## Calculated minimum direct gaps for crystals that contain magnesium

The table below lists the minimum direct gaps of 11 crystals that contain magnesium, which I calculated with WC in FLEUR. Before these calculations, all structures had been relaxed with r2SCAN. Mean atomic mass is fixed by the formula, so it is not a result of these calculations.

```json
[
  {"crystal": "Mg5ZnO6 (P4/mmm)", "mean atomic mass (u)": 23.6, "minimum direct gap (eV)": 3.7},
  {"crystal": "MgO (CsCl type)", "mean atomic mass (u)": 20.2, "minimum direct gap (eV)": 3.7},
  {"crystal": "MgH2 (Pbcn)", "mean atomic mass (u)": 8.8, "minimum direct gap (eV)": 3.6},
  {"crystal": "MgHCl (P6_3/mmc)", "mean atomic mass (u)": 20.3, "minimum direct gap (eV)": 3.0},
  {"crystal": "MgAgF3 (cubic perovskite)", "mean atomic mass (u)": 37.8, "minimum direct gap (eV)": 2.6},
  {"crystal": "MgZrN2 (R-3m)", "mean atomic mass (u)": 35.9, "minimum direct gap (eV)": 2.0},
  {"crystal": "MgMoN2 (P6_3/mmc)", "mean atomic mass (u)": 37.1, "minimum direct gap (eV)": 1.6},
  {"crystal": "BaMgAsF (P4/nmm)", "mean atomic mass (u)": 63.9, "minimum direct gap (eV)": 1.5},
  {"crystal": "MgZn2O3 (P3m1)", "mean atomic mass (u)": 33.8, "minimum direct gap (eV)": 1.2},
  {"crystal": "MgZn3O4 (P3m1)", "mean atomic mass (u)": 35.6, "minimum direct gap (eV)": 1.1},
  {"crystal": "MgCdSe2 (R-3m)", "mean atomic mass (u)": 73.7, "minimum direct gap (eV)": 0.8}
]
```

In general, a higher mean atomic mass goes with a smaller minimum direct gap in this set, with some exceptions. An example against the trend: MgAgF3 has a higher mean atomic mass than MgZn2O3, 37.8 u compared with 33.8 u, and still a larger minimum direct gap, 2.6 eV compared with 1.2 eV.